Volume per atom, density of states near the Fermi level and Fermi velocity of elemental crystals

Calculated values of the volume per atom, density of states near the Fermi level and Fermi velocity for 9 elemental crystals are collected in the table. The calculations used revPBE in GPAW.

| crystal | structure | volume per atom (Å³) | DOS within 0.2 eV of the Fermi level (states/eV per atom) | mean Fermi velocity (×10⁵ m/s) |
|---|---|---|---|---|
| Co | bcc | 11.4 | 1.47 | 3.3 |
| V | bcc | 13.8 | 1.83 | 3.8 |
| Nb | hcp | 18.8 | 1.42 | 4.8 |
| Ta | fcc | 19.1 | 1.24 | 5.5 |
| Pt | bcc | 16.0 | 1.02 | 6.6 |
| Li | fcc | 21.1 | 0.50 | 8.0 |
| Cu | fcc | 12.4 | 0.31 | 10.8 |
| Sb | fcc | 27.8 | 0.73 | 13.3 |
| Sn | I4/mmm | 28.5 | 0.55 | 14.5 |

On the whole, the Fermi velocity is higher where the volume per atom is larger. Nb goes against this tendency. Its volume per atom is larger than that of Cu (18.8 Å³ against 12.4 Å³), yet its Fermi velocity, 4.8 ×10⁵ m/s, is lower than the 10.8 ×10⁵ m/s of Cu. Sn has the largest volume per atom in the table, 28.5 Å³, and Co the smallest, 11.4 Å³. revPBE usually gives volumes slightly larger than measured, and so densities slightly too low.